# Mean nearest-neighbour distance and density: values for crystals of space group P6_3/mmc

Listed here are 17 crystals of space group P6_3/mmc with their mean nearest-neighbour distance and density. The values were calculated with PET-OMAD-S, using UPET. Mean atomic masses are derived from the formulae, not from the calculations.

```
crystal,mean atomic mass (u),mean nearest-neighbour distance (Å),density (g/cm³)
Ta3Sn,165.39,2.8409,14.94
In2Pt3,162.98,2.7445,14.62
Ru3Re,122.35,2.6482,14.95
Ta2GaC,110.91,2.3226,13.15
LaInGe,108.79,2.8817,6.97
Hf2CS,100.26,2.3640,11.49
NaAuSe,99.64,2.7688,7.35
InTlS2,95.83,2.7652,6.82
LiCdSn,79.35,2.9335,6.06
Mg3Ir,66.28,2.7828,6.46
Ti3Sn,65.58,2.8826,6.28
Zr2AlN,55.86,2.4275,5.77
MgZn2,51.69,2.6875,5.41
Al3In,48.94,2.8885,4.34
BaTiO3,46.64,2.1298,5.96
Al5Co2,36.11,2.3670,4.45
NaLiS2,23.51,2.4249,2.05
```

A higher density generally goes with a higher mean atomic mass in this table, with some exceptions. The tendency does not hold for BaTiO3 and MgZn2. With a density of 5.96 g/cm³, BaTiO3 exceeds MgZn2 (5.41 g/cm³), while its mean atomic mass of 46.64 u is lower than the 51.69 u of MgZn2. That MgZn2 is less dense than BaTiO3 while having heavier atoms is explained entirely by the greater room its atoms occupy, 15.853 Å³ per atom compared with 13.001 Å³. Density is mean atomic mass over volume per atom. A mean density of 4.85 g/cm³ is found for the 3 crystals that contain aluminium, and one of 8.75 g/cm³ for the remainder.